**The density, lattice parameter a and band gap of crystals of space group Fddd**

We calculated the density, lattice parameter a and band gap of 13 crystals of space group Fddd with PBEsol, using GPAW 26.7.0, and collect the results here.

```
crystal	density (g/cm³)	a (Å)	band gap (eV)
K2LiVS4	2.20	5.7633	1.467
Na2SO4	2.65	5.8791	5.104
K2VAgS4	3.03	5.6836	1.244
Mg2Nb	3.69	5.3504	0.000
K2VAgSe4	4.17	5.8705	0.938
Cs2TaAgS4	4.50	5.8761	2.494
VSi2	4.72	4.5206	0.000
K2VAgTe4	4.77	6.1754	0.548
Cs2Pd3Se4	5.89	6.4081	1.036
TaSi2	9.10	4.7648	0.000
Cd2Co	9.25	5.1595	0.000
HfGe2	10.37	5.1869	0.000
TaGe2	11.33	4.9703	0.000
```

- The density and the band gap tend to move in opposite directions, so a higher density usually comes with a smaller band gap.
- The trend does not hold for Cs2Pd3Se4 and Mg2Nb. With 5.89 g/cm³ against 3.69 g/cm³, Cs2Pd3Se4 has the higher density, and still its band gap, at 1.036 eV, is larger than that of Mg2Nb, at 0.000 eV.
- Of all the crystals listed, TaGe2 has the highest density (11.33 g/cm³) and K2LiVS4 the lowest (2.20 g/cm³).

Not every crystal here is known to be makeable. Calculations like these cannot show that, and some of the crystals exist only on paper.